## Maximum shift of a host atom and defect formation energy of boron interstitials

Each of the 9 boron interstitials in this table has its maximum shift of a host atom and defect formation energy given, calculated with MACE-MPA-0 in MACE 0.3.16.

| crystal | crystal structure | defect | max. shift of a host atom (Å) | defect formation energy (eV) |
|---|---|---|---|---|
| BaPd2As2 | I4/mmm | B interstitial, cell of 26 atoms | 0.55 | 1.684 |
| Ni2B | I4/mcm | B interstitial, cell of 25 atoms | 0.40 | 2.953 |
| TiCoGe | P-62m | B interstitial, cell of 28 atoms | 0.28 | 1.474 |
| Cu2H | R-3m | B interstitial, cell of 37 atoms | 0.18 | 2.264 |
| FeB | Pnma | B interstitial, cell of 33 atoms | 0.31 | 3.341 |
| Ba3N | P6_3/mcm | B interstitial, cell of 25 atoms | 0.64 | 0.098 |
| ZrTiN2 | R-3m | B interstitial, cell of 33 atoms | 1.29 | 3.549 |
| HfZn2 | cubic Laves | B interstitial, cell of 25 atoms | 0.61 | 1.536 |
| Co3W | P6_3/mmc | B interstitial, cell of 25 atoms | 0.11 | 0.827 |

Knowing the defect formation energy of a crystal in this table tells us little about its maximum shift of a host atom. The defect formation energy ranges from 0.098 eV for the B interstitial in Ba3N up to 3.549 eV for the B interstitial in ZrTiN2. The energies are for neutral defects, and the reference for added or removed atoms is the pure elements.